The table lists the effective hole mass, effective electron mass and band gap of 12 crystals of two elements, calculated with PBEsol in VASP 6.6.1.

| crystal | hole mass (mₑ) | electron mass (mₑ) | band gap (eV) |
|---|---|---|---|
| AlAs (Pa-3) | 0.110 | 0.04 | 0.34 |
| Na3Sb (P6_3/mmc) | 0.180 | 0.06 | 0.43 |
| InF (rock salt) | 0.175 | 0.14 | 0.66 |
| SnO2 (P4_2/nmc) | 1.051 | 0.15 | 0.89 |
| Si7Ge3 (I-4m2) | 0.185 | 0.27 | 0.30 |
| Be2C (antifluorite) | 0.298 | 0.30 | 1.06 |
| BaSe (CsCl type) | 0.343 | 0.30 | 1.11 |
| CsS (P-62m) | 1.683 | 0.58 | 1.50 |
| MnS (R-3m) | 0.223 | 0.72 | 0.35 |
| SiS2 (C222_1) | 1.904 | 0.86 | 2.52 |
| Sn2O3 (P2_1/c) | 1.576 | 0.96 | 1.21 |
| SiSe2 (C222_1) | 1.922 | 1.03 | 1.80 |

Effective hole mass and effective electron mass tend to rise together: a larger effective hole mass mostly means a larger effective electron mass. SnO2 is an exception: its effective hole mass is larger than that of MnS (1.051 mₑ against 0.223 mₑ), yet its effective electron mass is smaller (0.15 mₑ against 0.72 mₑ).